Calculated density and lattice parameter a of crystals of space group I-42d that contain tellurium

We calculated the density and lattice parameter a of 6 crystals of space group I-42d that contain tellurium with PBE+D3, using CP2K, and collected the results in the table below. We list the mean atomic mass for reference. It is taken from the formula rather than computed.

```
crystal	mean atomic mass (u)	density (g/cm³)	a (Å)
GaCuTe2	97.12	5.798	6.061
SnTe2	124.64	5.462	6.162
InCuTe2	108.39	5.908	6.235
GaAgTe2	108.20	5.844	6.349
AgInTe2	119.47	5.843	6.492
MgCdTe2	97.98	4.742	6.494
```

The lattice parameter a is largest for MgCdTe2 (6.494 Å) and smallest for GaCuTe2 (6.061 Å). We see no clear link between the density and the lattice parameter a for these crystals.